We calculated the surface energy and mean nearest-neighbour distance of 10 films that contain fluorine with SevenNet-0+D3(BJ), using SevenNet 0.13.0, and the results are given below.

| crystal | crystal structure | film | surface energy (J/m²) | mean nearest-neighbour distance (Å) |
|---|---|---|---|---|
| ZrNF(110) | half-Heusler | 7.3 Å | 0.8 | 2.080 |
| CsF(110) | rock salt | 8.4 Å | 0.4 | 2.851 |
| CaF2(311) | fluorite | 16.3 Å | 1.1 | 2.278 |
| LaTeF(100) | P4/nmm | 10.6 Å | 0.9 | 2.693 |
| LaOF(110) | half-Heusler | 6.1 Å | 1.0 | 2.402 |
| RbF(001) | rock salt | 5.7 Å | 0.3 | 2.796 |
| BaNiF6(11-20) | R-3m | 11.0 Å | 0.3 | 1.917 |
| BaIF(100) | P4/nmm | 6.9 Å | 0.4 | 2.910 |
| CaHfO2F2(11-20) | R3m | 5.6 Å | 0.9 | 2.059 |
| LiInF4(010) | Pbcn | 5.9 Å | 0.5 | 1.938 |

In this set, the surface energy did not follow the mean nearest-neighbour distance in any recognisable pattern.